### Crystals of two elements: volume per atom, density, minimum optical phonon frequency and elastic constant C44

The following table holds 13 crystals of two elements. For each of them the volume per atom, density, minimum optical phonon frequency and elastic constant C44 were calculated with PET-MAD-S 1.6, and the program used was UPET 0.3.1.

<table>
<tr><th>crystal</th><th>volume per atom (Å³)</th><th>density (g/cm³)</th><th>min. optical phonon at Γ (cm⁻¹)</th><th>C44 (GPa)</th></tr>
<tr><td>Si9C (R3m)</td><td>18.13</td><td>2.425</td><td>89</td><td>59</td></tr>
<tr><td>Si11Ge (P3m1)</td><td>20.40</td><td>2.589</td><td>62</td><td>46</td></tr>
<tr><td>Si5Ge (P3m1)</td><td>20.55</td><td>2.869</td><td>58</td><td>48</td></tr>
<tr><td>Si5Sn (I-4m2)</td><td>22.33</td><td>3.212</td><td>96</td><td>57</td></tr>
<tr><td>YB6 (Pm-3m)</td><td>9.62</td><td>3.791</td><td>68</td><td>53</td></tr>
<tr><td>GeSn (wurtzite)</td><td>29.05</td><td>5.468</td><td>46</td><td>23</td></tr>
<tr><td>WO3 (P6/mmm)</td><td>14.91</td><td>6.457</td><td>-264</td><td>61</td></tr>
<tr><td>MoP (WC type)</td><td>14.42</td><td>7.308</td><td>342</td><td>152</td></tr>
<tr><td>CdBi2 (I4_122)</td><td>35.20</td><td>8.340</td><td>23</td><td>17</td></tr>
<tr><td>TaNb7 (I4/mmm)</td><td>18.23</td><td>9.463</td><td>86</td><td>9</td></tr>
<tr><td>InPb2 (I4/mmm)</td><td>29.76</td><td>9.841</td><td>60</td><td>9</td></tr>
<tr><td>Th2Ag (I4/mcm)</td><td>27.91</td><td>11.341</td><td>57</td><td>23</td></tr>
<tr><td>TaW6 (I4/mmm)</td><td>16.19</td><td>18.810</td><td>73</td><td>114</td></tr>
</table>

On the whole, the volume per atom is smaller where the elastic constant C44 is higher, although this is a tendency and not a strict rule. Si5Sn and TaNb7 go against this. Although Si5Sn has the higher elastic constant C44 of the two (57 GPa and 9 GPa), its volume per atom of 22.33 Å³ is larger than the 18.23 Å³ of TaNb7. Newcomers sometimes take the negative values in a phonon table at face value. They are imaginary frequencies, and they tell us that the structure cannot be stable in this form.